### Electron affinity, minimum direct gap and ionisation energy for films with (100) faces

The table lists the electron affinity, minimum direct gap and ionisation energy of 14 films with (100) faces, calculated with PBE+D3(BJ) in CP2K 2026.2. All structures had been relaxed with PBEsol prior to the calculations.

```
crystal	crystal structure	film	electron affinity (eV)	minimum direct gap (eV)	ionisation energy (eV)
MgZn5O6(100)	C2	9.7 Å	4.61	1.5	6.1
Mg2Sn3O8(100)	C2/m	14.8 Å	4.14	2.6	6.5
AlInO3(100)	C2/m	18.9 Å	4.16	2.6	6.7
K2MgCl4(100)	I4/mmm	4.9 Å	1.89	5.0	6.6
GaAlN2(100)	Pmn2_1	7.9 Å	3.49	2.3	5.8
LaTeF(100)	P4/nmm	6.4 Å	3.28	0.9	4.2
Zn2HgSe3(100)	Imm2	8.2 Å	4.19	1.3	5.5
GeO2(100)	rutile	13.3 Å	6.31	2.0	8.3
Na3LiAgBr2Cl3(100)	Imm2	7.9 Å	3.11	2.6	5.5
Ga2InN3(100)	Cmc2_1	14.9 Å	4.84	1.2	6.0
Bi2SeO2(100)	I4/mmm	7.7 Å	3.38	1.6	4.8
Sr2Li2TeC(100)	Pmn2_1	8.2 Å	2.01	0.3	2.3
SrCa2F6(100)	I4/mmm	3.9 Å	1.14	6.0	7.2
K2HgO2(100)	I4/mmm	7.8 Å	1.50	1.3	2.8
```

Of all entries, SrCa2F6(100) shows the largest minimum direct gap (6.0 eV) and Sr2Li2TeC(100) the smallest minimum direct gap (0.3 eV). Where the ionisation energy is higher, the minimum direct gap is usually larger too. Ga2InN3(100) runs against this: its ionisation energy is higher than that of Bi2SeO2(100) (6.0 eV against 4.8 eV), yet its minimum direct gap is smaller (1.2 eV against 1.6 eV). The ionisation energy of AlInO3(100) and of K2MgCl4(100) is almost equal, 6.7 eV against 6.6 eV. The minimum direct gap is not: 2.6 eV against 5.0 eV.